Crystals that contain nitrogen: band gap and density

CP2K was used with LDA to calculate the band gap and density of the 9 crystals that contain nitrogen tabulated below.

| crystal | band gap (eV) | density (g/cm³) |
|---|---|---|
| Al6As3P2N (P3m1) | 0.25 | 3.310 |
| ScAl6Ga4InN12 (P1) | 2.85 | 4.759 |
| Ga2B2SbN3 (Pmm2) | 0.00 | 4.692 |
| TiSnN2 (R-3m) | 0.00 | 6.848 |
| Ga3AlN4 (Pm) | 2.51 | 5.535 |
| Zr2Ti3N5 (C2/m) | 0.00 | 6.503 |
| GaB5As2N4 (Amm2) | 0.00 | 3.707 |
| Bi4BrNO4 (C2/m) | 0.36 | 9.350 |
| AlSbPN (P3m1) | 0.00 | 4.401 |

At 9.350 g/cm³, the density of Bi4BrNO4 is the highest in the table, whereas that of Al6As3P2N, at 3.310 g/cm³, is the lowest. There is no discernible trend connecting density with band gap in this set. Averaged over the 4 entries that contain aluminium, the density is 4.501 g/cm³, compared with 6.220 g/cm³ for the rest.